This data set contains 7 crystals that contain germanium. For each, the unnamed code with PBEsol provides the calculated mean nearest-neighbour distance and refractive index.

| crystal | structure | mean nearest-neighbour distance (Å) | long-wavelength refractive index |
|---|---|---|---|
| Mg3SiGe2P3N3 | P31m | 1.98 | 2.8 |
| Ge2SeS3 | C2 | 2.26 | 2.6 |
| CsGeCl3 | R3m | 2.68 | 2.2 |
| GeO2 | Pbcn | 1.88 | 2.1 |
| Cd2SiGeO6 | R3 | 1.89 | 2.1 |
| GeO2 | Pbca | 1.88 | 2.1 |
| TiGe3O8 | P-4m2 | 1.73 | 1.6 |

At 2.8, the refractive index of Mg3SiGe2P3N3 is the highest in the table. TiGe3O8 sits at the other end with 1.6. The refractive index and the mean nearest-neighbour distance tend to rise together: a higher refractive index usually comes with a larger mean nearest-neighbour distance. Mg3SiGe2P3N3 and CsGeCl3 run against this tendency: Mg3SiGe2P3N3 has the higher refractive index (2.8 against 2.2), yet its mean nearest-neighbour distance is smaller (1.98 Å against 2.68 Å). The mean refractive index is 2.0 among the 4 crystals that contain oxygen and 2.5 among the others.